For 14 crystals that contain bismuth, the formation energy and mean nearest-neighbour distance listed here come from calculations with PBE, carried out in VASP.

| crystal | structure | formation energy (eV/atom) | mean nearest-neighbour distance (Å) |
|---|---|---|---|
| SnBi | R-3m | 0.1205 | 3.476 |
| AuBi | P3m1 | 0.0871 | 2.985 |
| Ag3Bi | Cu3Au type | 0.0609 | 3.099 |
| AlInBiAs | R3m | -0.1176 | 2.608 |
| Nb6BiSb | Pm-3 | -0.1341 | 2.720 |
| Al3BiSbP | P3m1 | -0.1449 | 2.552 |
| Pd2SnBi | P-6m2 | -0.3830 | 2.807 |
| BaCd2BiSb | P3m1 | -0.4850 | 3.094 |
| Sr3BiP | P-6m2 | -0.7655 | 3.075 |
| ZnCdBi4O12 | Pm | -0.8001 | 2.133 |
| Sr2Zr2Bi3Cl3 | Amm2 | -1.0292 | 2.867 |
| BiSbO4 | I4_1/a | -1.2879 | 2.014 |
| TiFe2BiO6 | R3 | -1.6753 | 1.999 |
| DyBi2BrO4 | P4/mmm | -1.9530 | 2.433 |

At one end of the range stands SnBi, whose formation energy of 0.1205 eV/atom is the highest here. At the other end is DyBi2BrO4, with -1.9530 eV/atom. There is a general trend linking the two properties. Crystals whose mean nearest-neighbour distance is larger mostly have a formation energy that is higher too. Sr3BiP and AlInBiAs go against the tendency: Sr3BiP has the larger mean nearest-neighbour distance of the two (3.075 Å against 2.608 Å), while its formation energy is lower (-0.7655 eV/atom against -0.1176 eV/atom). Another counterexample comes from Sr2Zr2Bi3Cl3 and Al3BiSbP. Although Sr2Zr2Bi3Cl3 has a larger mean nearest-neighbour distance (2.867 Å versus 2.552 Å), its formation energy is lower than that of Al3BiSbP, at -1.0292 eV/atom against -0.1449 eV/atom. Taken as a group, the 4 crystals that contain oxygen reach an average formation energy of -1.4291 eV/atom, whereas the rest average -0.2791 eV/atom.